For 16 point defects in crystals that contain sodium, the table gives the defect formation energy, maximum atomic spin moment and maximum gap near the Fermi level as calculated with PBE in Quantum ESPRESSO 7.5.

```
crystal	crystal structure	defect	defect formation energy (eV)	max. spin moment of an atom (μB)	max. gap near the Fermi level (eV)
KNaBr2F8	I422	Li interstitial, cell of 25 atoms	-2.51	0.28	1.167
Na2SeO4	Fddd	Na interstitial, cell of 29 atoms	0.48	0.26	1.413
NaLiTaNbO6	C2	Na interstitial, cell of 31 atoms	0.53	0.18	3.635
NaAgCl2	P2/m	Ag vacancy (site 2 of 2), cell of 23 atoms	0.79	0.23	2.464
Na2HgO2	I4/mmm	Na-on-Hg antisite, cell of 25 atoms	0.89	0.31	1.649
Na2Te	antifluorite	Na vacancy, cell of 23 atoms	1.13	0.13	2.040
Na5Ag3O4	I4/mmm	Na vacancy (10-fold site), cell of 23 atoms	1.87	0.22	0.540
Na5CoSO2	P4/mmm	B interstitial, cell of 37 atoms	2.09	1.65	0.625
NaCrSe2	R-3m	Se vacancy, cell of 27 atoms	2.69	3.19	0.434
Na2CaOF2	P4/mmm	Na vacancy, cell of 23 atoms	2.95	0.26	2.792
NaLiBrCl	R3m	Br vacancy, cell of 27 atoms	4.02	0.03	3.486
Na2MgSiO4	Pc	Na vacancy (site 2 of 2), cell of 31 atoms	4.13	0.12	3.831
NaCNO	R3m	Na vacancy, cell of 31 atoms	4.68	0.05	4.509
K2NaCl3	P-3m1	Na vacancy, −1.2% biaxial strain in the (0001) plane, cell of 23 atoms	4.90	0.13	5.096
Na5LiF6	P-3m1	Na vacancy (site 3 of 3), cell of 35 atoms	5.88	0.12	6.310
Na2SO4	Fddd	S vacancy, cell of 27 atoms	13.44	1.34	2.048
```

On the whole, a larger maximum atomic spin moment goes with a smaller maximum gap near the Fermi level. Compare the S vacancy in Na2SO4 and the Na vacancy in Na5Ag3O4: the first has the larger maximum atomic spin moment, 1.34 μB against 0.22 μB, but its maximum gap near the Fermi level is larger, 2.048 eV against 0.540 eV. The defect energies apply to neutral defects, with atoms exchanged with the pure elements.